# Effective hole mass, minimum direct gap, density and formation energy of crystals that contain oxygen

Using r2SCAN in VASP 6.6.1, effective hole mass, minimum direct gap, density and formation energy were calculated for 8 crystals that contain oxygen, and the table gives the results.

| crystal | structure | hole mass (mₑ) | minimum direct gap (eV) | density (g/cm³) | formation energy (eV/atom) |
|---|---|---|---|---|---|
| ZrHfTiO6 | P3m1 | 0.7 | 2.422 | 7.407 | -3.55 |
| LaLuO3 | P-6m2 | 1.8 | 2.545 | 5.996 | -3.54 |
| LaTiNO2 | Pmma | 0.5 | 1.137 | 6.279 | -3.02 |
| Hf3Ti3N4O6 | Cm | 1.5 | 2.433 | 6.820 | -2.85 |
| MgCdO2 | Pmmn | 1.3 | 2.198 | 6.195 | -2.08 |
| Na3SbO4 | I-43m | 2.2 | 3.091 | 3.982 | -1.67 |
| Ga2Cd3SnO8 | Cm | 2.9 | 0.622 | 6.714 | -1.52 |
| K3LiO2 | Pn-3m | 4.1 | 2.058 | 2.251 | -1.15 |

K3LiO2 shows the largest effective hole mass here (4.1 mₑ), LaTiNO2 the smallest (0.5 mₑ). As a rule, a higher formation energy goes with a larger effective hole mass in this table. Compare MgCdO2 with LaLuO3: MgCdO2 has the higher formation energy, -2.08 eV/atom against -3.54 eV/atom, and still its effective hole mass (1.3 mₑ) is smaller than that of LaLuO3 (1.8 mₑ). On average, the effective hole mass is 0.9 mₑ for the 3 crystals that contain titanium and 2.5 mₑ for the others.